## Point defects in crystals that contain nitrogen and their calculated substitution energy and distance to the site's neighbours

We have now completed SevenNet-0 calculations in SevenNet for 12 point defects in crystals that contain nitrogen, and the table below gives the resulting substitution energy and distance to the site's neighbours for each of them.

```
crystal   crystal structure                      defect  substitution energy (eV)  mean distance to neighbours (Å)
Zr3Si3N8                 R3   B-doped, cell of 28 atoms                       0.6                             1.73
AlB5N6                   R3  Si-doped, cell of 48 atoms                       9.1                             1.96
Ge5SnN8                R-3m   O-doped, cell of 28 atoms                      -2.1                             2.14
Sc3In2N5               Immm  Al-doped, cell of 30 atoms                       2.3                             2.18
TiN               rock salt  Lu-doped, cell of 32 atoms                       0.3                             2.21
HfTi4N5                R-3m   O-doped, cell of 40 atoms                      -1.3                             2.22
LaNiBN               P4/nmm  Zn-doped, cell of 32 atoms                       0.5                             2.23
WN                 P6_3/mmc  Nb-doped, cell of 32 atoms                      -1.0                             2.25
ZrHfN2                P-6m2   O-doped, cell of 36 atoms                      -1.4                             2.33
ZrN               rock salt  In-doped, cell of 32 atoms                       5.0                             2.36
HfN               rock salt   F-doped, cell of 32 atoms                       0.9                             2.46
Sn3N4                P6_3/m   S-doped, cell of 28 atoms                      -0.4                             2.63
```

Knowing the substitution energy of a crystal in this table tells us little about its distance to the site's neighbours. The largest distance to the site's neighbours in the table belongs to S-doped Sn3N4 (2.63 Å), and the smallest to B-doped Zr3Si3N8 (1.73 Å). The defects are taken to be neutral, and the energies quoted assume that atoms are exchanged with the pure elements.